Table of density, mean nearest-neighbour distance and band gap for crystals that contain lithium

The density, mean nearest-neighbour distance and band gap in this table belong to 10 crystals that contain lithium and result from calculations with PBE+D3 in CP2K 2026.2. Band gaps from PBE+D3 usually come out smaller than measured ones.

```
crystal,density (g/cm³),mean nearest-neighbour distance (Å),band gap (eV)
LiCl (CsCl type),2.0,2.83,4.402
CsLiSO (P3m1),3.0,2.17,0.731
SrLiAl2InP4 (P-42m),3.0,2.47,0.897
LiCuS (P6_3/mmc),3.9,2.41,0.930
KLiAgI3 (Pmm2),4.1,2.94,2.432
LiAlTe2 (Amm2),4.6,2.73,0.000
Li2InAs (P4/mmm),4.9,2.75,0.000
LiInO (P4/mmm),5.7,2.16,0.000
LiAg2Sb (Heusler),7.6,2.90,0.000
LiAu (CsCl type),12.1,2.63,0.000
```

You can see a tendency for the band gap to be smaller where the density is higher. Compare KLiAgI3 and CsLiSO: the density is 4.1 g/cm³ for KLiAgI3 and 3.0 g/cm³ for CsLiSO, while the band gap is 2.432 eV and 0.731 eV. So KLiAgI3 has the higher density but a larger band gap.